The volume per atom and density of crystals that contain iridium

For this comparison I took 14 crystals that contain iridium and calculated their volume per atom and density with PBE, using VASP 6.6.1. I include the mean atomic mass for reference. It depends only on the formula.

```
crystal	structure	volume per atom (Å³)	density (g/cm³)	mean atomic mass (u)
Sr3Ir	Cu3Au type	31.8	5.9	114
CdIr	P6/mmm	20.0	12.6	152
GdIrF	P4/nmm	18.5	11.0	123
IrWGe4	P-6m2	18.2	10.1	111
LaCuIr4	F-43m	17.8	15.1	162
AgIr2	P6/mmm	15.9	17.2	164
IrRu2	P6/mmm	15.4	14.2	131
Rh2Ir	P6/mmm	14.5	15.2	133
RhIr2	P6_3/mmc	14.4	18.7	162
RhIr2	CdI2 type	14.4	18.8	162
Ir4Ru	I4/m	14.4	20.1	174
Rh2Ir	P-3m1	14.2	15.5	133
Ir2O	CdI2 type	12.2	18.1	133
IrC	P4/nmm	11.8	14.4	102
```

The volume per atom and the density largely move against each other: the larger the one, the lower the other, as a rule. The tendency does not hold for AgIr2 compared with IrC. Although the volume per atom of AgIr2 is larger (15.9 Å³ against 11.8 Å³), its density, 17.2 g/cm³, is higher than the 14.4 g/cm³ of IrC. Why is AgIr2 denser than IrC when its volume per atom is larger? Its atoms are heavier on average, 164 u compared with 102 u. Density is simply the mean atomic mass divided by the volume per atom, and here the mass wins. A second exception involves Ir4Ru and Ir2O: Ir4Ru has the larger volume per atom (14.4 Å³ against 12.2 Å³), yet its density of 20.1 g/cm³ is higher than the 18.1 g/cm³ of Ir2O. Although Ir4Ru has more volume per atom than Ir2O, it ends up denser. Its atoms average 174 u, while those of Ir2O average 133 u, and with density defined as mean atomic mass over volume per atom, this mass difference is what decides the matter. Of all the crystals in the table, Sr3Ir has the largest volume per atom, 31.8 Å³. The smallest volume per atom, 11.8 Å³, belongs to IrC. With PBE, volumes usually come out slightly larger than measured ones, which makes the densities slightly too low.